Here are 19 films with (11-20) faces together with their surface energy, minimum direct gap and electron affinity. These values are calculated, not measured: the method is PBEsol, and the program is GPAW.

```
crystal,crystal structure,film,surface energy (J/m²),minimum direct gap (eV),electron affinity (eV)
Cd2AsCl(11-20),P3m1,6.6 Å,0.201,1.0,4.348
Hg2TeSe(11-20),R3m,11.2 Å,0.222,0.3,4.629
Zn2AsI(11-20),P3m1,4.2 Å,0.229,2.9,3.076
Zn2TeS(11-20),P3m1,6.1 Å,0.288,2.2,3.545
K2PtC2(11-20),P-3m1,5.1 Å,0.296,1.0,0.575
K4HgP2(11-20),R-3m,14.0 Å,0.313,0.6,2.237
SnPbTeSe(11-20),R3m,8.8 Å,0.324,0.8,3.902
Pb2TeS(11-20),P3m1,6.5 Å,0.458,0.5,4.186
Ga3SbAs2(11-20),P3m1,4.1 Å,0.492,1.5,3.821
ZnSiBiAs(11-20),R3m,4.2 Å,0.501,0.7,4.222
AlGa3Sb4(11-20),P3m1,10.8 Å,0.510,1.1,3.935
Ge2Sn3C(11-20),P3m1,4.1 Å,0.510,0.6,4.141
GaSb(11-20),wurtzite,6.5 Å,0.515,0.9,4.489
GaAlSb2(11-20),P3m1,8.7 Å,0.529,1.2,4.012
CuH(11-20),wurtzite,7.1 Å,0.544,0.8,3.788
AlIn2SbAs2(11-20),P3m1,8.7 Å,0.554,1.0,3.991
GaP(11-20),wurtzite,7.8 Å,0.761,1.8,3.903
MgSiN2(11-20),P3m1,6.2 Å,1.092,1.9,3.094
MgZnCdO3(11-20),P3m1,4.6 Å,1.457,1.2,4.299
```

If we sort by surface energy, MgZnCdO3(11-20) comes out on top with 1.457 J/m² and Cd2AsCl(11-20) ends up last with 0.201 J/m². There is no obvious tendency linking minimum direct gap and surface energy among these crystals.